We calculate the maximum atomic spin moments of 14 crystals of space group P6_3/mmc with PBE, using FLEUR, and collect the results in the table below. Before these calculations, another method, PBEsol, relaxed the structures. You do not need a calculation for the mean atomic mass, since the formula already gives it.

| crystal | max. spin moment of an atom (μB) | mean atomic mass (u) |
|---|---|---|
| GdZnTl | 7.1 | 142.34 |
| EuTl2 | 6.8 | 186.91 |
| EuAgAs | 6.8 | 111.58 |
| Fe2Pb | 2.6 | 106.30 |
| Fe3Sn | 2.2 | 71.56 |
| FeMoSn | 2.1 | 90.17 |
| ScFe2 | 1.6 | 52.22 |
| GaCo3 | 1.3 | 61.63 |
| NiO | 1.0 | 37.35 |
| Co3Ru | 1.0 | 69.47 |
| CsTiBr3 | 0.9 | 84.10 |
| NiAuO2 | 0.8 | 71.92 |
| NiAgO2 | 0.7 | 49.64 |
| TiAs | 0.2 | 61.39 |

- The maximum atomic spin moment ranges from 0.2 μB for TiAs up to 7.1 μB for GdZnTl.
- Sort the table by mean atomic mass, and the maximum atomic spin moment mostly increases along with it.
- NiAuO2 and ScFe2 go against the tendency. The mean atomic mass of NiAuO2 is higher (71.92 u, compared with 52.22 u), and still its maximum atomic spin moment is smaller: 0.8 μB compared with 1.6 μB.